This report covers 17 point defects in crystals that contain selenium. Their maximum gap near the Fermi level and change in volume per atom were obtained from r2SCAN calculations carried out with the unnamed code.

\begin{tabular}{lrrrr}
\hline
crystal & crystal structure & defect & max. gap near the Fermi level (eV) & change in volume (\%) \\
\hline
Mg2SeS & R3m & Cl-doped, cell of 32 atoms & 3.06 & 0.7 \\
BaAl2Se2S2 & Cccm & 25\% As & 2.35 & 0.5 \\
Mg2Cd3Se4S & Imm2 & Cl-doped, cell of 30 atoms & 1.65 & 1.5 \\
MgZn2Te2Se & Cm & 16.7\% Cl & 1.51 & 2.0 \\
Mo3Se4 & R-3 & 12.5\% Te & 1.13 & 1.8 \\
CdSe & zinc blende & Hg-doped, cell of 32 atoms & 0.92 & 0.2 \\
ZnCu2SiSe4 & Pmn2\_1 & 12.5\% Cd & 0.90 & 0.8 \\
MgSe & rock salt & Si-doped, cell of 54 atoms & 0.87 & 0.3 \\
HfCu2Se3 & C2/m & Cl-doped, cell of 24 atoms & 0.83 & 0.3 \\
BaScCuSe3 & Cmcm & As-doped, cell of 36 atoms & 0.82 & 0.1 \\
Ag3SeNO3 & R3c & Sb-doped, cell of 32 atoms & 0.70 & 0.5 \\
Zn5TeSe4 & I-4m2 & 10\% Sb & 0.63 & 4.5 \\
PbSe & rock salt & 6.25\% Na & 0.58 & -1.5 \\
Ag2SeO4 & Fddd & Zn-doped, cell of 28 atoms & 0.57 & -4.2 \\
Ga4CdSb4Se & R3m & As-doped, cell of 40 atoms & 0.45 & -0.2 \\
Cd5Hg2Te6Se & Imm2 & Sb-doped, cell of 28 atoms & 0.34 & -0.3 \\
Sn3Pb3SeS5 & Cm & 11.1\% Li & 0.33 & -5.2 \\
\hline
\end{tabular}

Crystals with a larger change in volume per atom tend to have a larger maximum gap near the Fermi level as well, though this is not a strict rule. The tendency does not hold for Zn5TeSe4 with 10% Sb and BaAl2Se2S2 with 25% As. The change in volume per atom of Zn5TeSe4 with 10% Sb is larger, 4.5 % compared with 0.5 %, but its maximum gap near the Fermi level, 0.63 eV, is smaller than that of BaAl2Se2S2 with 25% As, 2.35 eV. In the maximum gap near the Fermi level column the two ends are Cl-doped Mg2SeS and Sn3Pb3SeS5 with 11.1% Li: Cl-doped Mg2SeS has the largest maximum gap near the Fermi level with 3.06 eV, and Sn3Pb3SeS5 with 11.1% Li the smallest maximum gap near the Fermi level with 0.33 eV.